### Exercise: comparing volume per atom and density of states near the Fermi level across crystals of space group P3m1

We start from a table of 15 crystals of space group P3m1. The columns give the volume per atom and density of states near the Fermi level, which were obtained from WC calculations run in SIESTA. Note the difference in kind here: the mean atomic mass comes from the formula alone, not from the calculations.

```
crystal	volume per atom (Å³)	DOS within 0.2 eV of the Fermi level (states/eV per atom)	mean atomic mass (u)
Ga2SbP	24.66	0.05	73.0
Si7Sn	21.86	0.10	39.4
Si7C	17.73	0.10	26.1
SiGeC	13.97	0.17	37.6
Al2GaSb2N	22.63	0.21	63.5
Si5Ge2C3	13.77	0.21	32.2
LiAg	16.87	0.33	57.4
NbWC	13.09	0.36	96.3
HfTiTaN3	10.50	0.38	74.9
HfTiNbN3	10.54	0.38	60.2
NiAuSnSb	19.72	0.44	124.0
HfTiWN3	10.32	0.46	75.4
HfTiMoN3	10.31	0.51	60.7
InNiCu	14.54	0.52	79.0
NbVC	12.34	0.58	52.0
```

Comparing the columns, crystals with a higher density of states near the Fermi level mostly have a smaller volume per atom. Compare NiAuSnSb and Si5Ge2C3. NiAuSnSb has the higher density of states near the Fermi level, 0.44 states/eV per atom against 0.21 states/eV per atom. But its volume per atom, 19.72 Å³, is larger than the 13.77 Å³ of Si5Ge2C3. The same kind of exception turns up again for InNiCu and HfTiTaN3. Here InNiCu has the higher density of states near the Fermi level, 0.52 states/eV per atom against 0.38 states/eV per atom for HfTiTaN3, yet its volume per atom of 14.54 Å³ is larger than the 10.50 Å³ found for HfTiTaN3. The largest volume per atom in the table belongs to Ga2SbP (24.66 Å³). The smallest belongs to HfTiMoN3 (10.31 Å³). The 3 crystals that contain antimony have a mean volume per atom of 22.34 Å³. For the others, the mean is 13.82 Å³.